**Fermi velocities across crystals with the rock-salt structure**

Below you'll find Fermi velocities for 11 crystals with the rock-salt structure. These are calculated values (PBEsol, run in Elk 10.4.9). Structural relaxation was done separately, with PBE, before any of these values were calculated. The mean atomic mass column comes straight from the formula, not from the calculations.

| crystal | mean atomic mass (u) | mean Fermi velocity (×10⁵ m/s) |
|---|---|---|
| TiSi | 38.0 | 3.231 |
| VC | 31.5 | 4.677 |
| SiC | 20.0 | 5.075 |
| MnS | 43.5 | 5.547 |
| TiC | 29.9 | 5.618 |
| NbC | 52.5 | 8.019 |
| InAs | 94.9 | 8.182 |
| InTe | 121.2 | 9.314 |
| TaC | 96.5 | 9.447 |
| SnSb | 120.2 | 13.109 |
| SnP | 74.8 | 13.878 |

Crystals with a higher Fermi velocity mostly have a higher mean atomic mass as well, though not in every case. SnP and InTe go against it. The Fermi velocity of SnP is higher than that of InTe (13.878 ×10⁵ m/s and 9.314 ×10⁵ m/s), but the mean atomic mass of SnP is lower: 74.8 u compared with 121.2 u.